The table below lists the volume per atom and shear modulus of 9 crystals of space group P-43m that contain germanium, as calculated with r2SCAN in the unnamed plane-wave code.

```
crystal      volume per atom (Å³)  shear modulus (GPa)
Ge5Sn3                      27.26                38.53
SiGe4Sn3                    26.70                40.67
Si4GeSn3                    25.69                45.81
Sc4Au4GeSn3                 21.94                49.98
Si3Ge4Sn                    22.99                54.32
Si3Ge5                      21.67                61.62
Ge5C3                       14.37               108.49
Ge3C5                       10.17               193.59
GeC7                         7.14               329.86
```

Across the table, crystals with a larger volume per atom mostly have a lower shear modulus, although the link is not strict. A counterexample appears with Si3Ge4Sn and Sc4Au4GeSn3: with 22.99 Å³ against 21.94 Å³, Si3Ge4Sn has the larger volume per atom, and still its shear modulus is higher, at 54.32 GPa compared with 49.98 GPa. Among all entries, GeC7 shows the highest shear modulus and Ge5Sn3 the lowest shear modulus, with values of 329.86 GPa and 38.53 GPa respectively.